**Minimum direct gaps of crystals that contain strontium**

The 15 crystals that contain strontium in this table are compared by minimum direct gaps. The calculations used PBE and were run in FLEUR MaX-R8.1. The structures were not relaxed with the method used here but were obtained earlier with PBEsol. The mean atomic masses are determined by the formulas, not by the calculations.

```
crystal             structure  minimum direct gap (eV)  mean atomic mass (u)
SrCa2F6                 P-3m1                     7.38                    31
SrClF                  P4/nmm                     5.90                    47
BaSrCl4                P4/mmm                     5.21                    61
SrBr2                fluorite                     4.48                    82
CsSrI3       cubic perovskite                     3.96                   120
SrSb2O6                 P-31m                     3.35                    47
SrSnO3                    R-3                     3.33                    51
Sr2TiGeO6               Fm-3m                     2.84                    39
Sr2ZrTiO6                I4/m                     2.76                    41
Sr2ZrTiO6              P4/mcc                     2.70                    41
SrNb2O6                P4/mmm                     2.15                    41
SrSc2ZrO6              P4/mmm                     1.43                    36
SrInAs                   P3m1                     0.80                    92
Sr2Zn3As2O2            I4/mmm                     0.77                    61
CsSr2AsCl2              P-6m2                     0.56                    76
```

Sorted by minimum direct gap, the crystals show no systematic order in mean atomic mass.